The table lists the minimum optical phonon frequency, bulk modulus, lattice parameter a and shear modulus of 7 crystals of space group Pc that contain oxygen, calculated with SevenNet-0 in SevenNet.

| crystal | min. optical phonon at Γ (cm⁻¹) | bulk modulus (GPa) | a (Å) | shear modulus (GPa) |
|---|---|---|---|---|
| HfGeO4 | 102.2 | 185.6 | 4.900 | 81.1 |
| AlGaAg2O4 | 38.7 | 101.3 | 5.504 | 19.2 |
| Na2AlGaO4 | 111.0 | 74.8 | 5.341 | 36.2 |
| LuTaO4 | 89.8 | 129.8 | 5.199 | 57.1 |
| AlGaCu2O4 | 33.2 | 98.7 | 5.379 | 29.2 |
| ScTaO4 | 105.7 | 138.7 | 5.093 | 77.1 |
| HfNbO4 | 74.2 | 181.4 | 5.064 | 73.3 |

Among these crystals, the lattice parameter a is largest for AlGaAg2O4 (5.504 Å) and smallest for HfGeO4 (4.900 Å). The shear modulus and the lattice parameter a tend to move in opposite directions: a higher shear modulus usually goes with a smaller lattice parameter a.

An exception is ScTaO4, whose shear modulus of 77.1 GPa is higher than that of HfNbO4 (73.3 GPa), while its lattice parameter a, 5.093 Å, is larger than that of HfNbO4, 5.064 Å. Grouping the crystals shows that the 3 which contain gallium reach a mean lattice parameter a of 5.408 Å, against 5.064 Å for the others. These calculations do not show whether all of these crystals can be made, and some of them exist only on paper.